### Defect formation energy, gap between filled and empty levels, maximum shift of a host atom and outward shift of the neighbours of point defects in crystals that contain nitrogen, computed values

The table below lists the defect formation energy, gap between filled and empty levels, maximum shift of a host atom and outward shift of the neighbours of 9 point defects in crystals that contain nitrogen, all calculated with PBEsol in VASP.

| crystal | crystal structure | defect | defect formation energy (eV) | gap between filled and empty levels (eV) | max. shift of a host atom (Å) | mean outward shift of neighbours (Å) |
|---|---|---|---|---|---|---|
| AlIn3PN3 | Pm | P-on-In antisite (site 2 of 3), cell of 32 atoms | -0.89 | 0.3 | 0.923 | -0.407 |
| InAlN2 | I-42d | Al-on-In antisite, cell of 32 atoms | -2.47 | 1.5 | 0.194 | -0.191 |
| AlGa4In3N8 | Pm | Al-on-Ga antisite (site 2 of 4), cell of 32 atoms | -1.59 | 0.8 | 0.049 | -0.045 |
| ScInN2 | R-3m | N vacancy, −2% biaxial strain in the (0001) plane, cell of 27 atoms | 2.88 | 0.0 | 0.106 | 0.017 |
| MgGeN2 | P3m1 | Mg-on-Ge antisite, cell of 36 atoms | 0.54 | 0.0 | 0.180 | 0.081 |
| Si2Ge3SnN8 | C2 | Ge-on-Si antisite, cell of 28 atoms | 2.46 | 1.9 | 0.102 | 0.091 |
| Sc2AlN3 | P-3m1 | Al vacancy, cell of 23 atoms | 8.17 | 0.0 | 0.124 | 0.123 |
| Al2GaInN4 | I-4 | In-on-Ga antisite, cell of 32 atoms | 1.37 | 2.0 | 0.146 | 0.144 |
| Si3N4 | P31c | Si-on-N antisite (site 4 of 4), cell of 28 atoms | 4.71 | 0.6 | 0.279 | 0.214 |

The outward shift of the neighbours ranges from -0.407 Å for the P-on-In antisite in AlIn3PN3 up to 0.214 Å for the Si-on-N antisite in Si3N4. There is a general tendency for the outward shift of the neighbours to be larger in crystals whose defect formation energy is higher. The N vacancy in ScInN2 and the In-on-Ga antisite in Al2GaInN4 go against this: the N vacancy in ScInN2 has the higher defect formation energy of the two (2.88 eV against 1.37 eV), yet its outward shift of the neighbours is smaller (0.017 Å against 0.144 Å). For the 5 crystals that contain indium, the mean outward shift of the neighbours comes to -0.096 Å, and for the others to 0.127 Å.